## The mean nearest-neighbour distances of crystals that contain tantalum

I used SIESTA with PBE to calculate the mean nearest-neighbour distances for 16 crystals that contain tantalum. The table gives the values I obtained. The column with the mean atomic mass only depends on the formula, so it is not a calculated result.

```
crystal     structure  mean atomic mass (u)  mean nearest-neighbour distance (Å)
TiTa2NbO8        Imm2                  52.6                                2.011
TaVN2           P-6m2                  65.0                                2.138
TaVN           P4/nmm                  82.0                                2.139
TaNb2W5C6          Pm                  97.0                                2.166
Ta3Al2C5         C2/m                  65.7                                2.181
Ta2NbN3      P6_3/mmc                  82.8                                2.233
Zr2HfTaN4        P4mm                  74.7                                2.243
Li2TaNbS6          R3                  48.0                                2.369
TaNbS5             Pm                  62.0                                2.386
TaCrP2           Imm2                  73.7                                2.428
TaP            I4_1md                 106.0                                2.534
TaCo3      Cu3Au type                  89.4                                2.568
TaAlCoIr         P4mm                 114.8                                2.573
TaNbSe3        P2_1/m                 102.2                                2.607
TaRu3        P6_3/mmc                 121.0                                2.725
TaMo3          P4/mmm                 117.2                                2.761
```

There is a rough trend in the table. The crystals with a higher mean atomic mass usually also have a larger mean nearest-neighbour distance. An example that breaks the pattern is TaVN compared with Li2TaNbS6. Its mean atomic mass (82.0 u) is higher than that of Li2TaNbS6 (48.0 u), and still its mean nearest-neighbour distance (2.139 Å) is smaller than the 2.369 Å of Li2TaNbS6.